### Table of Debye temperature, band gap and estimated Vickers hardness for crystals of space group Imm2 that contain phosphorus

The table below gives the Debye temperature, band gap and estimated Vickers hardness of 9 crystals of space group Imm2 that contain phosphorus, as calculated with PBEsol in GPAW.

| crystal | elastic Debye temperature (K) | band gap (eV) | estimated Vickers hardness (GPa) |
|---|---|---|---|
| In3SbP2 | 253 | 0.00 | 4 |
| In3SbAsP | 234 | 0.00 | 4 |
| In3Sb2P | 221 | 0.00 | 4 |
| In3AsP2 | 275 | 0.24 | 5 |
| Al3SbAsP | 368 | 1.02 | 6 |
| Al5As4P | 403 | 1.29 | 6 |
| Al3As2P | 419 | 1.32 | 6 |
| Al3AsP2 | 468 | 1.33 | 7 |
| Al2InP3 | 417 | 1.43 | 6 |

The mean band gap is 1.28 eV among the 5 crystals that contain aluminium and 0.06 eV among the others. Where the band gap is larger, the Debye temperature is mostly higher too. Against this tendency, Al2InP3 has a larger band gap than Al3As2P (1.43 eV against 1.32 eV) and still a lower Debye temperature (417 K against 419 K).